## Density of states near the Fermi level and defect formation energy for a set of hydrogen interstitials

Calculations with r2SCAN in the unnamed code were carried out for 12 hydrogen interstitials, and the resulting density of states near the Fermi level and defect formation energy are tabulated below.

| crystal | crystal structure | defect | DOS within 0.4 eV of the Fermi level (states/eV per atom) | defect formation energy (eV) |
|---|---|---|---|---|
| Hf6C5 | C2/m | H interstitial, cell of 34 atoms | 0.224 | -0.7 |
| LaH2 | fluorite | H interstitial, cell of 49 atoms | 0.281 | -0.6 |
| TiIrO4 | Cmmm | H interstitial, cell of 25 atoms | 0.301 | -0.5 |
| CaAg | CsCl type | H interstitial, cell of 33 atoms | 0.589 | -0.3 |
| ScZnSi | P-6m2 | H interstitial, cell of 37 atoms | 0.383 | -0.1 |
| TiCo6Mo | P-6m2 | H interstitial, cell of 25 atoms | 0.842 | 0.1 |
| NaPt3B | P6/mmm | H interstitial, cell of 31 atoms | 0.263 | 0.2 |
| GaAlSb2 | C2/m | H interstitial, cell of 33 atoms | 0.354 | 0.6 |
| Al | P6_3/mmc | H interstitial, cell of 49 atoms | 0.332 | 0.8 |
| CrB | Cmcm | H interstitial, cell of 25 atoms | 0.604 | 1.2 |
| W4Si7Ge | Amm2 | H interstitial, cell of 37 atoms | 0.132 | 1.6 |
| TaMoN2 | P-3m1 | H interstitial, cell of 33 atoms | 0.356 | 2.0 |

The highest density of states near the Fermi level in the table is found for the H interstitial in TiCo6Mo, at 0.842 states/eV per atom, and the lowest density of states near the Fermi level for the H interstitial in W4Si7Ge, at 0.132 states/eV per atom. For the crystals listed here, the defect formation energy cannot be predicted from the density of states near the Fermi level in any clear way. Although the density of states near the Fermi level is almost equal for the H interstitial in GaAlSb2 (0.354 states/eV per atom) and the H interstitial in TaMoN2 (0.356 states/eV per atom), a clear difference in defect formation energy is found, 0.6 eV compared with 2.0 eV.